Computed density, formation energy and lattice parameter a for crystals of space group P4/nmm that contain oxygen

You'll find 7 crystals of space group P4/nmm that contain oxygen listed below together with their density, formation energy and lattice parameter a, each calculated with LDA using CP2K 2026.2.

```
crystal  density (g/cm³)  formation energy (eV/atom)   a (Å)
CdSnO2               7.0                      -1.095  3.9667
BiClO                8.0                      -1.384  3.8807
SnO                  6.7                      -1.387  3.7747
PbSO                 8.5                      -0.416  3.6608
As2Se2O              6.0                      -0.343  3.6584
SnSO                 6.1                      -0.778  3.5272
GeSO                 5.1                      -0.565  3.3099
```

CdSnO2 has the largest lattice parameter a in the table, at 3.9667 Å, and GeSO the smallest, at 3.3099 Å. On the whole, crystals with a higher density also have a larger lattice parameter a, though not without exceptions. PbSO goes against this: its density is higher than that of CdSnO2 (8.5 g/cm³ against 7.0 g/cm³), yet its lattice parameter a is smaller (3.6608 Å against 3.9667 Å).